Computed work function and density of states near the Fermi level of films that contain gold

The following table presents the work function and density of states near the Fermi level of 15 films that contain gold, as calculated with LDA using GPAW 26.7.0. The calculations rest on crystal structures obtained beforehand by relaxation with PBE.

```
crystal         crystal structure                     film  work function (eV)  DOS within 0.2 eV of the Fermi level (states/eV per atom)
Mg3Au(0001)              P6_3/mmc                   12.9 Å                3.45                                                       0.32
ScMnAu4(010)                 C2/m                    7.2 Å                4.30                                                       0.59
AuPdSn2(11-20)              P-3m1                    4.2 Å                4.52                                                       0.41
Cu3AuSn4(010)                C2/m                    4.3 Å                4.59                                                       0.39
GaAu(100)                    Pnma                    6.2 Å                4.65                                                       0.36
Li2Zn3Au(111)                   –  11 Å, Au at the surface                4.71                                                       0.31
Al4AuPd(11-20)               R-3m                    4.2 Å                4.71                                                       0.63
Au2PbP2(110)                 Cmcm                    6.4 Å                4.81                                                       0.37
ZnAuGe2(100)               Pmn2_1                    8.0 Å                4.83                                                       0.34
CoCuAu(0001)                    –  13 Å, Au at the surface                4.97                                                       0.99
Ni2AuSn(110)              Heusler                    8.8 Å                5.07                                                       0.66
CuAu(110)                  P4/mmm                    8.1 Å                5.30                                                       0.32
AuPtRh(0001)                    –  14 Å, Au at the surface                5.41                                                       1.60
AgAu5(100)                   C2/m                   21.5 Å                5.49                                                       0.31
AuPd(100)                  P4/nmm                    5.7 Å                5.61                                                       1.19
```

Within this table, the work function and the density of states near the Fermi level show no clear relation to each other. Of all the entries, AuPd(100) shows the largest work function (5.61 eV), while Mg3Au(0001) shows the smallest work function (3.45 eV). For AuPtRh(0001) the work function is 5.41 eV and for AgAu5(100) it is 5.49 eV, almost the same value, while the density of states near the Fermi level amounts to 1.60 states/eV per atom for the former and 0.31 states/eV per atom for the latter.